GPAW 26.7.0 was used to calculate the electron affinity and surface energy of 9 films that contain selenium with r2SCAN, and the results were entered in the table.

```
crystal          crystal structure    film  electron affinity (eV)  surface energy (J/m²)
Mg2SeS(100)                   Pmmn   9.4 Å                   3.389                  0.948
NaCuSe(100)                 P4/nmm   8.1 Å                   2.837                  0.453
Na2SeO4(010)                  Fddd  12.9 Å                   3.317                  0.442
Zn3Te2Se(11-20)               P3m1   6.4 Å                   3.530                  0.340
Na4SeS(101)                 P4/mmm   3.8 Å                   1.391                  0.285
Cd2TeSe(11-20)                P3m1   4.4 Å                   3.398                  0.235
InAgSe2(11-20)                P3m1   6.4 Å                   4.496                  0.229
SnPbTeSe(100)               P4/nmm   8.8 Å                   3.756                  0.225
HgSe(11-20)               wurtzite   8.9 Å                   4.556                  0.154
```

- The highest surface energy was calculated for Mg2SeS(100), at 0.948 J/m², and the lowest surface energy for HgSe(11-20), at 0.154 J/m².
- The crystals with the larger electron affinity generally had the lower surface energy.
- The tendency did not hold for Mg2SeS(100) and Na4SeS(101). With a larger electron affinity (3.389 eV against 1.391 eV), Mg2SeS(100) nevertheless had the higher surface energy of the two (0.948 J/m² against 0.285 J/m²).
- For Mg2SeS(100) the electron affinity came to 3.389 eV and for Cd2TeSe(11-20) to 3.398 eV, almost the same, yet the surface energy was 0.948 J/m² for Mg2SeS(100) and 0.235 J/m² for Cd2TeSe(11-20).